**Crystals that contain molybdenum: density of states near the Fermi level and maximum atomic spin moment**

This table covers 7 crystals that contain molybdenum. Its columns give the density of states near the Fermi level and maximum atomic spin moment, computed with PW91 using SIESTA. The atoms were not relaxed in these runs. That step had been done before, with PBEsol. The mean atomic mass needs no calculation of this kind. You can read it off the formula.

| crystal | structure | mean atomic mass (u) | DOS within 0.2 eV of the Fermi level (states/eV per atom) | max. spin moment of an atom (μB) |
|---|---|---|---|---|
| Ba2FeMoO6 | P4/mmm | 52.2 | 0.263 | 3.5 |
| FeMoSi2 | P2_1 | 52.0 | 0.755 | 0.7 |
| BaMoS3 | P6_3/mmc | 65.9 | 0.402 | 1.1 |
| Ba2MnMoO6 | P4/mmm | 52.2 | 0.257 | 3.3 |
| Ba2CoMoO6 | P4/mmm | 52.6 | 0.366 | 2.4 |
| FeMo2 | CdI2 type | 82.6 | 0.681 | 2.5 |
| MoO2 | P4_2/mnm | 42.6 | 0.360 | 1.6 |

Put the density of states near the Fermi level next to the maximum atomic spin moment. Where the density of states near the Fermi level is higher, the maximum atomic spin moment is mostly smaller. FeMo2 and MoO2 break the pattern. The density of states near the Fermi level of FeMo2 is higher: 0.681 states/eV per atom against 0.360 states/eV per atom. But its maximum atomic spin moment is larger: 2.5 μB against 1.6 μB.

Group the crystals. The 4 that contain oxygen have a mean maximum atomic spin moment of 2.7 μB. The remaining ones have a mean of 1.4 μB. In the table, Ba2FeMoO6 has the largest maximum atomic spin moment. That value is 3.5 μB. At the other end sits FeMoSi2, with 0.7 μB.